The calculations cover 7 crystals of three elements. They were run with PBEsol in the unnamed plane-wave code. The table collects the resulting maximum atomic spin moment, density of states near the Fermi level and formation energy. Unlike the other columns, the mean atomic mass is not computed. It is taken from the formula.

| crystal | structure | max. spin moment of an atom (μB) | mean atomic mass (u) | DOS within 0.2 eV of the Fermi level (states/eV per atom) | formation energy (eV/atom) |
|---|---|---|---|---|---|
| VMn2Sn | Heusler | 0.7 | 70 | 0.63 | -0.06 |
| ZnCuO2 | P-4m2 | 0.5 | 40 | 0.64 | -0.89 |
| RuBiO3 | cubic perovskite | 0.5 | 72 | 0.75 | -0.76 |
| MnFe2Ni5 | C222 | 2.8 | 58 | 0.95 | -0.01 |
| FeCo2Pd4 | R-3m | 2.9 | 86 | 1.01 | 0.07 |
| CrPd3Rh5 | Imm2 | 1.0 | 98 | 1.14 | 0.00 |
| Mn4Fe5Pt | P4/mmm | 2.1 | 69 | 1.24 | 0.07 |

The mean formation energy is 0.04 eV/atom for the 3 crystals that contain iron. It is -0.43 eV/atom for the others. Crystals with a higher formation energy mostly have a larger maximum atomic spin moment as well. This is a tendency, not a strict rule. CrPd3Rh5 and MnFe2Ni5 do not fit the tendency. CrPd3Rh5 has a higher formation energy (0.00 eV/atom, against -0.01 eV/atom for MnFe2Ni5). Its maximum atomic spin moment is smaller all the same (1.0 μB, against 2.8 μB).